### Effective electron mass and effective hole mass across crystals of space group Amm2

Here we have 14 crystals of space group Amm2, and for each one the table lists the effective electron mass and effective hole mass, all calculated with PBE in VASP.

| crystal | electron mass (mₑ) | hole mass (mₑ) |
|---|---|---|
| Zr2HfTiSe8 | 5.234 | 0.273 |
| Sc4ZrHfO10 | 2.282 | 1.603 |
| Ba3ZrTiSnO9 | 1.942 | 1.357 |
| Ca2TiSnO6 | 1.125 | 1.528 |
| MgTa2SnO8 | 1.021 | 1.528 |
| SrTi2PbO6 | 0.826 | 1.494 |
| TaPb2BiO6 | 0.600 | 0.670 |
| Ca2TiPbO6 | 0.548 | 1.056 |
| Ga4Au4TeSe6S | 0.495 | 0.662 |
| MgBe3O4 | 0.486 | 1.311 |
| ZrTiSn2O6 | 0.329 | 0.547 |
| Zn3CdS4 | 0.155 | 0.370 |
| Zn3CdO4 | 0.100 | 0.234 |
| Zn3CdSe4 | 0.078 | 0.199 |

There's a trend here: go to a larger effective electron mass and the effective hole mass tends to be larger too. Not every pair fits. With 5.234 mₑ, Zr2HfTiSe8 has a larger effective electron mass than MgBe3O4 (0.486 mₑ), and still its effective hole mass of 0.273 mₑ is smaller than that of MgBe3O4, 1.311 mₑ. Some of these crystals exist only on paper, and calculations of this kind cannot tell whether all of them can be made.